We start with 13 crystals of space group P4/mmm. Their formation energy and minimum direct gap were calculated with PBE in VASP, and the table shows the results.

| crystal | formation energy (eV/atom) | minimum direct gap (eV) |
|---|---|---|
| LuBi2BrO4 | -2.0343 | 1.8 |
| HfAl2SnO6 | -2.4511 | 2.2 |
| CsRbSn2I6 | -1.0281 | 0.5 |
| Zr3SnPb2O9 | -2.4212 | 2.2 |
| ZrTiSn2O6 | -2.2614 | 1.2 |
| GePb3Se4 | -0.4410 | 0.2 |
| GePb3Te4 | -0.2905 | 0.6 |
| GePb3S4 | -0.4136 | 0.3 |
| TiSiPb2O6 | -2.0731 | 1.5 |
| LaScGa2O6 | -2.3170 | 2.4 |
| Na2Hf2O5 | -2.7972 | 2.5 |
| CsCaIBr2 | -1.9531 | 4.3 |
| BaZr2SnO6 | -2.8181 | 3.1 |

CsCaIBr2 stands out with the largest minimum direct gap in the table (4.3 eV), while the smallest minimum direct gap belongs to GePb3Se4 (0.2 eV). If you sort the table by formation energy, you will find that a higher formation energy generally means a smaller minimum direct gap. One exception is worth pointing out: CsCaIBr2 has a higher formation energy than HfAl2SnO6 (-1.9531 eV/atom against -2.4511 eV/atom), but its minimum direct gap is larger, 4.3 eV compared with 2.2 eV. If we separate out the 3 crystals that contain germanium, their minimum direct gap averages 0.4 eV, against 2.2 eV for the others.